Crystals that contain antimony, calculated band gaps

For 10 crystals that contain antimony we have calculated the band gaps with GLLB-SC, and the runs were done in GPAW. The results are tabulated below. The geometries used here come from an earlier relaxation with r2SCAN. The mean atomic mass given in the table is simply taken from the formula of each crystal.

```json
[
  {"crystal": "Cs2AgSbCl6", "structure": "Fm-3m", "mean atomic mass (u)": 71, "band gap (eV)": 2.41},
  {"crystal": "BaCdSbF", "structure": "P4/nmm", "mean atomic mass (u)": 98, "band gap (eV)": 0.49},
  {"crystal": "AlGa3Sb4", "structure": "P3m1", "mean atomic mass (u)": 90, "band gap (eV)": 0.35},
  {"crystal": "Al2GaSb3", "structure": "I-4m2", "mean atomic mass (u)": 81, "band gap (eV)": 1.28},
  {"crystal": "AlGa3Sb4", "structure": "P-43m", "mean atomic mass (u)": 90, "band gap (eV)": 0.65},
  {"crystal": "AlIn2Sb3", "structure": "Imm2", "mean atomic mass (u)": 104, "band gap (eV)": 0.65},
  {"crystal": "B3Sb2As", "structure": "Imm2", "mean atomic mass (u)": 58, "band gap (eV)": 1.05},
  {"crystal": "Al2GaSbAs2", "structure": "I-4m2", "mean atomic mass (u)": 66, "band gap (eV)": 1.68},
  {"crystal": "Ta2SbAsO8", "structure": "P1", "mean atomic mass (u)": 57, "band gap (eV)": 4.00},
  {"crystal": "FeSb2S4", "structure": "Pnma", "mean atomic mass (u)": 61, "band gap (eV)": 0.91}
]
```

Of the crystals listed, Ta2SbAsO8 has the largest band gap, at 4.00 eV, whilst AlGa3Sb4 (P3m1) has the smallest, at 0.35 eV. Mean atomic mass and band gap broadly run against each other here: a higher mean atomic mass usually comes with a smaller band gap.

It does not hold for Cs2AgSbCl6 against B3Sb2As: mean atomic mass 71 u against 58 u, but band gap 2.41 eV against 1.05 eV, so the band gap of Cs2AgSbCl6 is larger. Of the crystals listed, 3 contain arsenic. Their mean band gap is 2.24 eV, whilst the others come to 0.96 eV.

A caution: some of these crystals exist only on paper, and calculations like these cannot show whether they can be made.